The density and mean nearest-neighbour distance given here for 18 crystals of three elements were obtained by calculation, using PET-OMat-S as implemented in UPET 0.3.1.

| crystal | density (g/cm³) | mean nearest-neighbour distance (Å) |
|---|---|---|
| HfV2O7 (Pa-3) | 3.599 | 1.7617 |
| Mn3CrO8 (C2/m) | 4.890 | 1.9156 |
| Fe3PtB4 (Imm2) | 9.627 | 1.9891 |
| Ga3InN4 (P6_3mc) | 6.187 | 1.9980 |
| Ga3AlN4 (R-3m) | 6.434 | 2.1033 |
| LiPS3 (C2/m) | 2.041 | 2.1395 |
| Sc3GaN4 (Imma) | 4.836 | 2.1761 |
| CrCoSi2 (P2_1) | 5.987 | 2.3058 |
| MnCoS (half-Heusler) | 5.992 | 2.3594 |
| Mn2Ni5Pt (Cmmm) | 10.399 | 2.5245 |
| Ni2PdPt2 (Imm2) | 14.771 | 2.5609 |
| LaIr3Si2 (P6/mmm) | 12.523 | 2.5976 |
| MnCu2Sn (Cmcm) | 8.334 | 2.6511 |
| K2TaCl6 (Fm-3m) | 3.027 | 2.6753 |
| Sr3SbN (Pm-3m) | 4.659 | 2.8252 |
| CaAgAs (P-62m) | 5.645 | 2.8577 |
| Ca2TeSe (P-6m2) | 3.974 | 3.0813 |
| Na2InTl (F-43m) | 5.565 | 3.2832 |

In this table, the density and the mean nearest-neighbour distance show no clear relation to each other. Among the crystals, 3 contain platinum. Their mean density is 11.599 g/cm³, compared with 5.580 g/cm³ for the others. Ni2PdPt2 has the highest density in this set, 14.771 g/cm³, while LiPS3 has the lowest, 2.041 g/cm³.